Calculated shear modulus and bulk modulus of crystals of space group P2_1/c

We ran MACE-MPA-0 calculations in MACE for 14 crystals of space group P2_1/c and report their shear modulus and bulk modulus in the following table.

\begin{tabular}{lrr}
\hline
crystal & shear modulus (GPa) & bulk modulus (GPa) \\
\hline
TaMoO4 & 104 & 226.7 \\
TiTaO4 & 83 & 228.9 \\
Ti2SiGe & 76 & 145.1 \\
SiAs2O7 & 67 & 114.4 \\
CaMg2WO6 & 65 & 119.6 \\
NbRuO4 & 61 & 206.7 \\
Ge2O3 & 52 & 97.5 \\
PdPtGe2 & 43 & 128.2 \\
ZnNiS4 & 39 & 77.8 \\
CaCdC2O6 & 28 & 75.5 \\
VInSe4 & 25 & 58.6 \\
LaAgTeS & 23 & 53.9 \\
MgInPO5 & 22 & 59.2 \\
BaPO3 & 16 & 37.0 \\
\hline
\end{tabular}

TaMoO4 has the highest shear modulus in the table, 104 GPa, and BaPO3 the lowest, 16 GPa. As a rule, the shear modulus tends to be higher where the bulk modulus is higher. Against the tendency, the shear modulus of NbRuO4 is lower than that of SiAs2O7 (61 GPa against 67 GPa), even though NbRuO4 has the higher bulk modulus (206.7 GPa against 114.4 GPa).